## Computed phonon-limited electron mobility at 300 K and linear thermal expansion coefficient at 300 K of crystals that contain nitrogen

We calculated phonon-limited electron mobility at 300 K and linear thermal expansion coefficient at 300 K for 9 crystals that contain nitrogen. The method was PBEsol and the program was Quantum ESPRESSO. The results are collected in the table below. Mobilities combine HSE06 bands (VASP) with GGA electron–phonon couplings (Quantum ESPRESSO).

| crystal | structure | electron mobility at 300 K (cm²/(V s)) | linear thermal expansion at 300 K (×10⁻⁶/K) |
|---|---|---|---|
| GaN | zinc blende | 1850 | 4 |
| YScN2 | R3m | 24 | 4 |
| AlBAsN | R3m | 392 | 4 |
| Al2GaN3 | P-3m1 | 502 | 8 |
| GaAlN2 | R-3m | 541 | 9 |
| GaAlN2 | P4/mmm | 1006 | 9 |
| ScAlInN3 | P3m1 | 180 | 9 |
| CdGeN2 | R-3m | 979 | 11 |
| Sc2GaN3 | I4/mmm | 235 | 12 |

Of all the crystals here, GaN has the highest phonon-limited electron mobility at 300 K, with 1850 cm²/(V s). The lowest phonon-limited electron mobility at 300 K is found for YScN2, with 24 cm²/(V s). Put the linear thermal expansion coefficient at 300 K column next to the phonon-limited electron mobility at 300 K column and no pattern appears. In this set there is no clear link between them. Averaged over the 3 crystals that contain scandium, the phonon-limited electron mobility at 300 K is 146 cm²/(V s). Averaged over all other crystals, it is 878 cm²/(V s).